**Calculated maximum zone-centre phonon frequency without LO shift and volume per atom of crystals of two elements**

Below, 8 crystals of two elements are compared by their maximum zone-centre phonon frequency without LO shift and volume per atom. Every entry is a calculated result, obtained with rVV10 in VASP.

| crystal | structure | max. phonon at Γ, no LO shift (cm⁻¹) | volume per atom (Å³) |
|---|---|---|---|
| FeS | P4/nmm | 393.68 | 16.398 |
| GaS | P6_3/mmc | 344.77 | 22.237 |
| MgS | zinc blende | 327.33 | 22.943 |
| PtS2 | CdI2 type | 317.84 | 19.119 |
| SnS2 | CdI2 type | 314.44 | 23.545 |
| GaSe | P6_3/mmc | 287.08 | 25.837 |
| TiTe2 | CdI2 type | 248.24 | 28.083 |
| PdTe2 | Pa-3 | 144.40 | 25.995 |

The volume per atom ranges from 16.398 Å³ for FeS to 28.083 Å³ for TiTe2. In general, the volume per atom falls as the maximum zone-centre phonon frequency without LO shift rises, though not in every case. The tendency does not hold for GaS and PtS2: GaS has the higher maximum zone-centre phonon frequency without LO shift, 344.77 cm⁻¹ against 317.84 cm⁻¹, but a larger volume per atom, 22.237 Å³ against 19.119 Å³. Averaged over the 5 crystals that contain sulfur, the volume per atom is 20.848 Å³. The remaining crystals average 26.638 Å³.